Crystals that contain iron: calculated maximum atomic spin moments

The table lists the maximum atomic spin moments of 14 crystals that contain iron, calculated with r2SCAN in the unnamed plane-wave code. The crystal structures had been relaxed beforehand with a different method, PBEsol. The mean atomic mass is given by the composition and needs no calculation.

```
crystal,structure,max. spin moment of an atom (μB),mean atomic mass (u)
Mn5Fe3Pt8,Amm2,4.0,125.2
Cd13Fe,C2/m,2.6,108.4
Fe3Ni4Pd3Pt2,P2/m,3.4,92.6
Hf2Fe8WMo,P3m1,2.5,90.3
LaTbFe2Co2,Imm2,5.8,87.9
CrFeRh2,Pmmm,3.1,78.4
FeNi6Pt,Cmcm,3.2,75.4
InFe3Co4,Pmmm,3.1,64.8
FeCo2,P-6m2,2.7,57.9
Fe2Co,Fmmm,2.8,56.9
MnFeP2,Cc,1.7,43.2
Fe4TeSeO12,Cmmm,2.6,34.6
FeNi3B4,Amm2,1.4,34.4
Sc2AlFeO6,Fm-3m,0.9,26.9
```

Among these crystals, the maximum atomic spin moment is largest for LaTbFe2Co2 (5.8 μB) and smallest for Sc2AlFeO6 (0.9 μB). In general, the mean atomic mass is higher where the maximum atomic spin moment is larger. An exception appears when FeNi6Pt is compared with Cd13Fe. With a maximum atomic spin moment of 3.2 μB against 2.6 μB, FeNi6Pt has the larger maximum atomic spin moment, while its mean atomic mass (75.4 u) is lower than that of Cd13Fe (108.4 u). For the 4 crystals that contain cobalt, the mean maximum atomic spin moment is 3.6 μB, against 2.5 μB for the rest.